**Crystals that contain cobalt: bulk modulus, degree of spin polarisation near the Fermi level, maximum zone-centre phonon frequency without LO shift and volume per atom**

Calculations with PBE, run in VASP, supplied the bulk modulus, degree of spin polarisation near the Fermi level, maximum zone-centre phonon frequency without LO shift and volume per atom of the 11 crystals that contain cobalt collected in the table below.

```
crystal   structure  bulk modulus (GPa)  degree of spin polarisation (%)  max. phonon at Γ, no LO shift (cm⁻¹)  volume per atom (Å³)
HfCo      CsCl type               147.8                             12.8                                169.93                  15.8
CoRu2Sn     Heusler               194.8                             32.8                                215.56                  14.9
CoAg        WC type               127.3                             70.6                                207.17                  14.6
CoCu2      fluorite               105.0                             76.2                                239.54                  14.1
CoPt         P4/mmm               218.9                             64.5                                207.30                  13.5
TiAl2Co2     I4/mmm               140.9                             21.4                                321.48                  13.4
CdFeCo2     Heusler               148.4                             60.1                                234.14                  13.3
TiMnCo2     Heusler               170.8                             59.7                                252.94                  12.4
ZnFeCo2      P4/mmm               162.8                             44.6                                273.09                  11.7
AlCo2Cu      P4/mmm               172.6                             72.9                                318.15                  11.5
MnCo3          Pmmm               180.7                              0.4                                247.40                  10.7
```

HfCo has the lowest maximum zone-centre phonon frequency without LO shift in the table (169.93 cm⁻¹), and TiAl2Co2 the highest (321.48 cm⁻¹). In most cases, the crystals with the higher maximum zone-centre phonon frequency without LO shift turn out to be the ones with the smaller volume per atom. The trend does not always hold. TiAl2Co2 has a higher maximum zone-centre phonon frequency without LO shift than MnCo3 (321.48 cm⁻¹ against 247.40 cm⁻¹), yet its volume per atom is larger: 13.4 Å³ compared with 10.7 Å³. The volumes from PBE are generally slightly larger than measured values, and the densities slightly smaller as a result.